# Computed elastic constant C33, lattice parameter c and density of crystals of space group I4_1/a that contain oxygen

The table holds calculated elastic constant C33, lattice parameter c and density. It covers 11 crystals of space group I4_1/a that contain oxygen. The method is PET-OMAD-S, and the program is UPET.

```
crystal,C33 (GPa),c (Å),density (g/cm³)
VAlO4,37.10,12.252,3.858
CaMoO4,124.14,11.312,4.339
ZrSiO4,326.17,10.463,5.191
LaAsO4,153.45,11.755,5.657
SbAsO4,171.84,11.476,5.901
SrWO4,100.85,11.830,6.438
BiPO4,186.79,11.649,7.185
HfSiO4,346.81,10.389,7.790
BiSbO4,161.35,11.395,8.091
ZrHfO4,292.64,10.340,8.413
NiAu2O4,199.70,10.869,10.575
```

The elastic constant C33 ranges from 37.10 GPa for VAlO4 to 346.81 GPa for HfSiO4. A higher elastic constant C33 tends to go with a smaller lattice parameter c. Compare BiPO4 with CaMoO4. The elastic constant C33 of BiPO4, 186.79 GPa, is higher than the 124.14 GPa of CaMoO4. The lattice parameter c of BiPO4, 11.649 Å, is larger than the 11.312 Å of CaMoO4. This goes against the tendency.